## Films that contain bismuth: minimum direct gap and ionisation energy

The table below gives calculated values of the minimum direct gap and ionisation energy for 8 films that contain bismuth. All calculations used HSE06 as implemented in the unnamed plane-wave code. Each structure had been relaxed with r2SCAN before the present calculations.

| crystal | crystal structure | film | minimum direct gap (eV) | ionisation energy (eV) |
|---|---|---|---|---|
| In3BiS6(010) | P2_1/m | 5.8 Å | 1.538 | 6.1 |
| Sc2BiP(11-20) | P6_3/mmc | 3.8 Å | 1.412 | 5.8 |
| InBiS2(010) | P2_1/m | 11.1 Å | 1.102 | 5.4 |
| BiAsSe(110) | Pnma | 7.0 Å | 0.737 | 5.0 |
| Ga4CdBi4S(010) | R3m | 6.6 Å | 0.970 | 4.6 |
| LaNiBi(110) | half-Heusler | 11.7 Å | 0.439 | 3.5 |
| Na3Bi(110) | Fm-3m | 10.8 Å | 0.218 | 3.3 |
| Sr2Ca2BiSbO(100) | I4mm | 9.5 Å | 0.427 | 2.8 |

There is a clear tendency for the ionisation energy to be higher in crystals whose minimum direct gap is larger. For Ga4CdBi4S(010) and BiAsSe(110), the trend does not hold: the minimum direct gap is 0.970 eV for Ga4CdBi4S(010) and 0.737 eV for BiAsSe(110), whereas the ionisation energy is 4.6 eV and 5.0 eV, respectively, so the ionisation energy of Ga4CdBi4S(010) is lower. Among the crystals listed, the highest ionisation energy is found for In3BiS6(010), at 6.1 eV, while Sr2Ca2BiSbO(100) has the lowest, at 2.8 eV. Separating the 3 crystals that contain sulfur from the rest gives mean ionisation energies of 5.4 eV and 4.1 eV, respectively.